Comparison of crystals of three elements by calculated elastic constant C12, shear modulus and mean nearest-neighbour distance

The elastic constant C12, shear modulus and mean nearest-neighbour distance of 15 crystals of three elements are listed in the table below. All values were calculated with HISS in the unnamed code.

| crystal | structure | C12 (GPa) | shear modulus (GPa) | mean nearest-neighbour distance (Å) |
|---|---|---|---|---|
| BaMgSi3 | I-4m2 | 39.8 | 12.82 | 2.80 |
| LaCuO2 | P6_3/mmc | 71.0 | 30.74 | 1.96 |
| TiAlAg2 | P4/mmm | 46.5 | 33.38 | 2.80 |
| Be4CdTe5 | I-4m2 | 20.4 | 35.44 | 2.48 |
| BaMgGa3 | I-4m2 | 31.4 | 37.90 | 2.84 |
| BaMgAl3 | I-4m2 | 28.5 | 39.75 | 2.90 |
| Mg2Sc6O | Fm-3m | 48.5 | 46.20 | 2.44 |
| Mg2Sc6C | Fm-3m | 48.3 | 47.08 | 2.47 |
| Mg2Sc6N | Fm-3m | 45.5 | 49.74 | 2.43 |
| Y3InO | Pm-3m | 58.5 | 50.75 | 2.58 |
| Y3AlO | Pm-3m | 55.2 | 56.68 | 2.55 |
| TiPtGe | half-Heusler | 149.5 | 77.24 | 2.56 |
| TiAlPt2 | P4/mmm | 120.5 | 100.22 | 2.65 |
| TaW2Mo | Heusler | 192.2 | 117.82 | 2.75 |
| CaSiO3 | cubic perovskite | 181.3 | 179.82 | 1.92 |

A broad positive relation between shear modulus and elastic constant C12 is seen: the crystals with a higher shear modulus mostly show a higher elastic constant C12. Counter to the trend, Mg2Sc6N shows an elastic constant C12 of 45.5 GPa, which is lower than the 71.0 GPa found for LaCuO2, even though Mg2Sc6N has the higher shear modulus (49.74 GPa against 30.74 GPa). Likewise, the shear modulus of Be4CdTe5 is higher than that of BaMgSi3 (35.44 GPa compared with 12.82 GPa), whereas its elastic constant C12 is lower (20.4 GPa against 39.8 GPa). Values of the elastic constant C12 range from 20.4 GPa for Be4CdTe5 to 192.2 GPa for TaW2Mo.